### Maximum zone-centre phonon frequency without LO shift, lattice parameter c and volume per atom for a set of crystals of the WC type

Calculations with MACE-MPA-0 in MACE gave the maximum zone-centre phonon frequency without LO shift, lattice parameter c and volume per atom of 11 crystals of the WC type, which are listed here.

```
crystal  max. phonon at Γ, no LO shift (cm⁻¹)   c (Å)  volume per atom (Å³)
AgMo                                   155.10  4.9351                16.485
AgRu                                   161.45  4.8169                15.705
HfAl                                   201.81  4.7068                19.429
AgSn                                   116.60  4.6544                22.661
RuMo                                   119.03  4.4279                14.889
ZrTe                                   189.04  3.8655                23.439
TaP                                    219.36  3.3162                15.447
WC                                     614.04  2.8744                10.234
MoC                                    505.88  2.8543                10.280
VC                                     502.21  2.6685                 9.441
CrC                                    410.92  2.6138                 8.176
```

Where the lattice parameter c is larger, the volume per atom is usually larger as well. The tendency does not hold for AgRu and ZrTe. The lattice parameter c of AgRu is larger, 4.8169 Å against 3.8655 Å, but its volume per atom, 15.705 Å³, is smaller than that of ZrTe, 23.439 Å³.